# Computed energy above the bulk and band gap for single layers that contain selenium

Using optB86b-vdW in VASP, we calculated the energy above the bulk and band gap of 9 single layers that contain selenium, and the results are listed below.

```
crystal      energy above the bulk (J/m²)  band gap (eV)
SnSe                                 0.57            0.9
TaSe2                                0.43            0.0
GeSb2Te2Se2                          0.43            0.2
Sc2Te2Se                             0.39            0.2
GeSe2                                0.38            0.0
HfTeSe                               0.38            0.0
InBiTeSe2                            0.36            0.4
SiSeS                                0.35            0.7
TiSnSe3S                             0.34            0.0
```

The highest energy above the bulk in the table belongs to SnSe (0.57 J/m²). The lowest energy above the bulk belongs to TiSnSe3S (0.34 J/m²). No clear pattern connects band gap with energy above the bulk across the table.